Below are 12 crystals that contain gallium. The columns give their minimum optical phonon frequency, maximum zone-centre phonon frequency without LO shift, density and volume per atom. These values come from PET-OMat-S calculations in UPET 0.3.1.

```json
[
  {"crystal": "GaW4S8 (F-43m)", "min. optical phonon at Γ (cm⁻¹)": 97.16, "max. phonon at Γ, no LO shift (cm⁻¹)": 428, "density (g/cm³)": 7.46, "volume per atom (Å³)": 18.2},
  {"crystal": "AlGaSe3 (C2/m)", "min. optical phonon at Γ (cm⁻¹)": -63.95, "max. phonon at Γ, no LO shift (cm⁻¹)": 314, "density (g/cm³)": 4.81, "volume per atom (Å³)": 23.1},
  {"crystal": "LiGaCuAu (F-43m)", "min. optical phonon at Γ (cm⁻¹)": 101.36, "max. phonon at Γ, no LO shift (cm⁻¹)": 368, "density (g/cm³)": 9.67, "volume per atom (Å³)": 14.5},
  {"crystal": "Al2Ga3SbN6 (Cm)", "min. optical phonon at Γ (cm⁻¹)": 51.95, "max. phonon at Γ, no LO shift (cm⁻¹)": 728, "density (g/cm³)": 5.27, "volume per atom (Å³)": 12.3},
  {"crystal": "Ga4Sb2PN (R3m)", "min. optical phonon at Γ (cm⁻¹)": 43.56, "max. phonon at Γ, no LO shift (cm⁻¹)": 559, "density (g/cm³)": 5.17, "volume per atom (Å³)": 22.8},
  {"crystal": "Ga4Ni (I4/mmm)", "min. optical phonon at Γ (cm⁻¹)": 67.54, "max. phonon at Γ, no LO shift (cm⁻¹)": 228, "density (g/cm³)": 6.43, "volume per atom (Å³)": 17.4},
  {"crystal": "AlGaCu2S4 (I-4)", "min. optical phonon at Γ (cm⁻¹)": 76.16, "max. phonon at Γ, no LO shift (cm⁻¹)": 419, "density (g/cm³)": 3.87, "volume per atom (Å³)": 18.9},
  {"crystal": "GaCuAsCl (I2_12_12_1)", "min. optical phonon at Γ (cm⁻¹)": 12.47, "max. phonon at Γ, no LO shift (cm⁻¹)": 290, "density (g/cm³)": 4.40, "volume per atom (Å³)": 23.0},
  {"crystal": "MnGaNiSn (F-43m)", "min. optical phonon at Γ (cm⁻¹)": 84.68, "max. phonon at Γ, no LO shift (cm⁻¹)": 167, "density (g/cm³)": 7.75, "volume per atom (Å³)": 16.2},
  {"crystal": "Ga2Pb (cubic Laves)", "min. optical phonon at Γ (cm⁻¹)": 29.20, "max. phonon at Γ, no LO shift (cm⁻¹)": 165, "density (g/cm³)": 8.02, "volume per atom (Å³)": 23.9},
  {"crystal": "AlGaAsP3 (P3m1)", "min. optical phonon at Γ (cm⁻¹)": 55.70, "max. phonon at Γ, no LO shift (cm⁻¹)": 439, "density (g/cm³)": 3.26, "volume per atom (Å³)": 22.5},
  {"crystal": "AlGa3 (I4/mmm)", "min. optical phonon at Γ (cm⁻¹)": 52.87, "max. phonon at Γ, no LO shift (cm⁻¹)": 175, "density (g/cm³)": 5.38, "volume per atom (Å³)": 18.2}
]
```

The largest volume per atom belongs to Ga2Pb, with 23.9 Å³. The smallest belongs to Al2Ga3SbN6, with 12.3 Å³. Crystals with a higher minimum optical phonon frequency mostly have a smaller volume per atom. This is a tendency, not a strict rule. GaW4S8 and Al2Ga3SbN6 go against this tendency. GaW4S8 has the higher minimum optical phonon frequency, 97.16 cm⁻¹ against 51.95 cm⁻¹. Yet its volume per atom is larger, 18.2 Å³ against 12.3 Å³. Al2Ga3SbN6 has a minimum optical phonon frequency of 51.95 cm⁻¹, and AlGa3 one of 52.87 cm⁻¹. These are nearly equal. The volume per atom is 12.3 Å³ for Al2Ga3SbN6 but 18.2 Å³ for AlGa3. Read each negative frequency in the table as an imaginary one. Imaginary frequencies indicate that this arrangement of atoms is not stable.